Below are 15 films with (101) faces with their surface energy, mean nearest-neighbour distance, density of states near the Fermi level and work function. Each value was computed in the unnamed code at the r2SCAN level.

```json
[
  {"crystal": "La2BiTe(101)", "crystal structure": "I4_1/amd", "film": "11.6 Å", "surface energy (J/m²)": 0.76, "mean nearest-neighbour distance (Å)": 3.176, "DOS within 0.2 eV of the Fermi level (states/eV per atom)": 0.4, "work function (eV)": 3.197},
  {"crystal": "Th2Cu(101)", "crystal structure": "I4/mcm", "film": "11.1 Å", "surface energy (J/m²)": 1.29, "mean nearest-neighbour distance (Å)": 2.910, "DOS within 0.2 eV of the Fermi level (states/eV per atom)": 1.1, "work function (eV)": 3.147},
  {"crystal": "Sc2Sb(101)", "crystal structure": "P4/nmm", "film": "7.3 Å", "surface energy (J/m²)": 1.49, "mean nearest-neighbour distance (Å)": 2.853, "DOS within 0.2 eV of the Fermi level (states/eV per atom)": 0.9, "work function (eV)": 2.480},
  {"crystal": "Th3Si2(101)", "crystal structure": "P4/mbm", "film": "3.6 Å", "surface energy (J/m²)": 1.61, "mean nearest-neighbour distance (Å)": 2.775, "DOS within 0.2 eV of the Fermi level (states/eV per atom)": 1.2, "work function (eV)": 3.069},
  {"crystal": "Nb4Sn3(101)", "crystal structure": "I4/mmm", "film": "7.0 Å", "surface energy (J/m²)": 1.74, "mean nearest-neighbour distance (Å)": 2.758, "DOS within 0.2 eV of the Fermi level (states/eV per atom)": 0.6, "work function (eV)": 3.705},
  {"crystal": "Nb8Au(101)", "crystal structure": "I4/mmm", "film": "12.7 Å", "surface energy (J/m²)": 2.48, "mean nearest-neighbour distance (Å)": 2.745, "DOS within 0.2 eV of the Fermi level (states/eV per atom)": 1.0, "work function (eV)": 3.623},
  {"crystal": "Sc3AlCu2(101)", "crystal structure": "P4/mmm", "film": "9.2 Å", "surface energy (J/m²)": 1.74, "mean nearest-neighbour distance (Å)": 2.743, "DOS within 0.2 eV of the Fermi level (states/eV per atom)": 1.0, "work function (eV)": 3.591},
  {"crystal": "TiAu4(101)", "crystal structure": "I4/m", "film": "6.7 Å", "surface energy (J/m²)": 1.53, "mean nearest-neighbour distance (Å)": 2.690, "DOS within 0.2 eV of the Fermi level (states/eV per atom)": 0.7, "work function (eV)": 5.005},
  {"crystal": "Ta3WMo2(101)", "crystal structure": "P4/mmm", "film": "6.1 Å", "surface energy (J/m²)": 3.40, "mean nearest-neighbour distance (Å)": 2.647, "DOS within 0.2 eV of the Fermi level (states/eV per atom)": 0.8, "work function (eV)": 3.850},
  {"crystal": "Zr2Ni(101)", "crystal structure": "I4/mcm", "film": "10.0 Å", "surface energy (J/m²)": 1.86, "mean nearest-neighbour distance (Å)": 2.623, "DOS within 0.2 eV of the Fermi level (states/eV per atom)": 1.1, "work function (eV)": 3.517},
  {"crystal": "Nb8Ru(101)", "crystal structure": "I4/mmm", "film": "6.1 Å", "surface energy (J/m²)": 2.70, "mean nearest-neighbour distance (Å)": 2.622, "DOS within 0.2 eV of the Fermi level (states/eV per atom)": 1.1, "work function (eV)": 3.613},
  {"crystal": "Hf3Si2(101)", "crystal structure": "P4/mbm", "film": "9.6 Å", "surface energy (J/m²)": 2.49, "mean nearest-neighbour distance (Å)": 2.602, "DOS within 0.2 eV of the Fermi level (states/eV per atom)": 0.7, "work function (eV)": 3.696},
  {"crystal": "Ti5Ru4W(101)", "crystal structure": "P4/mmm", "film": "9.0 Å", "surface energy (J/m²)": 3.04, "mean nearest-neighbour distance (Å)": 2.548, "DOS within 0.2 eV of the Fermi level (states/eV per atom)": 0.6, "work function (eV)": 3.656},
  {"crystal": "Ni4Mo(101)", "crystal structure": "I4/m", "film": "11.9 Å", "surface energy (J/m²)": 2.99, "mean nearest-neighbour distance (Å)": 2.444, "DOS within 0.2 eV of the Fermi level (states/eV per atom)": 1.0, "work function (eV)": 4.747},
  {"crystal": "V8Au(101)", "crystal structure": "I4/mmm", "film": "8.7 Å", "surface energy (J/m²)": 2.70, "mean nearest-neighbour distance (Å)": 2.435, "DOS within 0.2 eV of the Fermi level (states/eV per atom)": 1.3, "work function (eV)": 3.724}
]
```

A larger work function usually goes with a smaller mean nearest-neighbour distance in this table. The trend fails for Nb4Sn3(101) against Zr2Ni(101). Work function: 3.705 eV and 3.517 eV. Mean nearest-neighbour distance: 2.758 Å and 2.623 Å. The mean nearest-neighbour distance of Nb4Sn3(101) is larger despite the larger work function. The same break in the trend appears for TiAu4(101) and Ti5Ru4W(101). The work function of TiAu4(101) (5.005 eV) is larger than that of Ti5Ru4W(101) (3.656 eV). Even so, the mean nearest-neighbour distance of TiAu4(101) (2.690 Å) is larger than that of Ti5Ru4W(101) (2.548 Å). Mean work function: 4.117 eV for the 3 crystals that contain gold, 3.522 eV for the others. The work function is largest for TiAu4(101) and smallest for Sc2Sb(101). The two values are 5.005 eV and 2.480 eV.